The table below holds the density and volume per atom for 9 crystals with the bcc structure. All values are computed with PBEsol+D3(BJ) in GPAW 26.7.0.

| crystal | density (g/cm³) | volume per atom (Å³) |
|---|---|---|
| Pt | 22.0 | 14.8 |
| W | 19.9 | 15.3 |
| Bi | 12.2 | 28.4 |
| Mo | 10.7 | 14.9 |
| Ni | 9.4 | 10.3 |
| Fe | 8.7 | 10.7 |
| Zn | 8.0 | 13.5 |
| Ti | 5.1 | 15.6 |
| Li | 0.6 | 18.2 |

Across this table, the density shows no clear dependence on the volume per atom. The density of a crystal follows from two numbers: the mean atomic mass and the volume per atom. Dividing the first (in u) by the second (in Å³) and multiplying by 1.6605 gives g/cm³.